This table brings together 8 crystals that contain hydrogen and their band gaps. The numbers come from PBE0 calculations run in VASP 6.6.1. The mean atomic mass is not a result of the calculations. It follows directly from the formula.

<table>
<tr><th>crystal</th><th>structure</th><th>mean atomic mass (u)</th><th>band gap (eV)</th></tr>
<tr><td>H4NF</td><td>P6_3mc</td><td>6.17</td><td>8.58</td></tr>
<tr><td>H4CN2O</td><td>P-42_1m</td><td>7.51</td><td>7.38</td></tr>
<tr><td>NaH</td><td>P6_3/mmc</td><td>12.00</td><td>4.96</td></tr>
<tr><td>NaH</td><td>rock salt</td><td>12.00</td><td>5.63</td></tr>
<tr><td>NaH</td><td>CsCl type</td><td>12.00</td><td>2.61</td></tr>
<tr><td>NaH</td><td>zinc blende</td><td>12.00</td><td>5.35</td></tr>
<tr><td>CsH</td><td>CsCl type</td><td>66.96</td><td>4.30</td></tr>
<tr><td>CsH</td><td>rock salt</td><td>66.96</td><td>3.96</td></tr>
</table>

- Of all the crystals in the table, H4NF has the largest band gap at 8.58 eV, while NaH (CsCl type) has the smallest band gap at 2.61 eV.
- If you sort the crystals by band gap, the mean atomic mass generally falls as you go, if not at every single step.
- Not all crystals follow this pattern. The band gap is larger for CsH (CsCl type) (4.30 eV) than for NaH (CsCl type) (2.61 eV), whereas the mean atomic mass of CsH (CsCl type) (66.96 u) is higher than that of NaH (CsCl type) (12.00 u).